Lattice parameter a and density calculated for crystals of space group P3m1

Using the unnamed code, the lattice parameter a and density were calculated at the PBE+D3(BJ)-ATM+SOC level for 6 crystals of space group P3m1, and the values are summarised in the following table. The column for mean atomic mass requires no calculation, since it is fixed by the formula of each crystal.

| crystal | a (Å) | density (g/cm³) | mean atomic mass (u) |
|---|---|---|---|
| ZrHfTaN3 | 3.180 | 12.04 | 82.1 |
| Al2GaSb3 | 4.349 | 4.66 | 81.5 |
| ZrHfMoN3 | 3.222 | 10.03 | 67.9 |
| ZrHfNbN3 | 3.182 | 9.88 | 67.4 |
| Al2GaAs3 | 4.013 | 4.22 | 58.1 |
| Al2GaP3 | 3.858 | 2.95 | 36.1 |

At 12.04 g/cm³, the density of ZrHfTaN3 is the highest in the set. The lowest value, 2.95 g/cm³, belongs to Al2GaP3. Crystals with a higher mean atomic mass generally have a higher density as well. Al2GaSb3 and ZrHfMoN3 depart from this pattern: with 81.5 u against 67.9 u, Al2GaSb3 has the higher mean atomic mass, yet its density of 4.66 g/cm³ is lower than the 10.03 g/cm³ found for ZrHfMoN3. The volume per atom of Al2GaSb3, 29.1 Å³, exceeds that of ZrHfMoN3, 11.3 Å³, by enough to outweigh its heavier atoms, so Al2GaSb3 is the less dense crystal.